Table of mean nearest-neighbour distance and longitudinal speed of sound: crystals that contain boron

For 10 crystals that contain boron, UPET calculations at the PET-OMAD-S+D3(BJ) level give the mean nearest-neighbour distance and longitudinal speed of sound shown below.

```
crystal        structure  mean nearest-neighbour distance (Å)  longitudinal speed of sound (km/s)
B4AsN3             P-43m                                 1.68                                11.3
AlB5P3N3              Cm                                 1.61                                 8.8
B4As3N             P-43m                                 1.82                                 8.3
Al2B2AsP3           Amm2                                 2.10                                 7.6
BAs          zinc blende                                 2.05                                 7.3
Al4B4SbAsP6         Imm2                                 2.11                                 7.2
Al4B3As6N            R3m                                 2.09                                 5.9
YInB2N4              R3m                                 1.91                                 5.5
Al2BSbAs2          I-4m2                                 2.33                                 5.3
AlB2Sb3           C222_1                                 2.32                                 5.1
```

The mean nearest-neighbour distance is mostly smaller where the longitudinal speed of sound is higher. Compare Al2B2AsP3 with YInB2N4. With 7.6 km/s, Al2B2AsP3 has the higher longitudinal speed of sound (against 5.5 km/s), yet its mean nearest-neighbour distance of 2.10 Å is larger than the 1.91 Å of YInB2N4. The mean nearest-neighbour distance is largest for Al2BSbAs2, at 2.33 Å, and smallest for AlB5P3N3, at 1.61 Å.